We report the density and net spin moment per atom of 15 crystals that contain cobalt, calculated at the PBEsol level with VASP.

| crystal | structure | density (g/cm³) | net moment per atom (μB) |
|---|---|---|---|
| Fe2Co2Pt | R3m | 11.729 | 1.798 |
| MnCoPd6 | P4/mmm | 11.137 | 0.945 |
| FeCoPd4 | Cm | 11.047 | 1.049 |
| CoNiPd2 | P3m1 | 10.787 | 0.792 |
| CoNi6Pd | P4/mmm | 9.801 | 0.726 |
| Co3Ni | Imm2 | 9.449 | 1.373 |
| CoNi | Fd-3m | 9.437 | 1.114 |
| Cr2CoRh | Heusler | 9.030 | 1.469 |
| Al2Co3Ru3 | P-6m2 | 8.986 | 0.512 |
| Mn4Co2SiGe | P-4m2 | 8.295 | 0.750 |
| MgMnCo2Ag2 | P2_1/m | 8.226 | 0.824 |
| Cr2Co2SiGe | P-6m2 | 7.799 | 0.680 |
| TiCo3N | Pm-3m | 7.676 | 0.458 |
| La2AlCoO6 | P4/mmm | 7.112 | 0.112 |
| ZnCoS2 | Cm | 4.471 | 0.000 |

In general, net spin moment per atom and density rise together in this set. This does not hold for Cr2CoRh and MnCoPd6: Cr2CoRh has the larger net spin moment per atom (1.469 μB against 0.945 μB), but its density is lower (9.030 g/cm³ against 11.137 g/cm³). Across the set, net spin moment per atom spans 0.000 μB (ZnCoS2) to 1.798 μB (Fe2Co2Pt).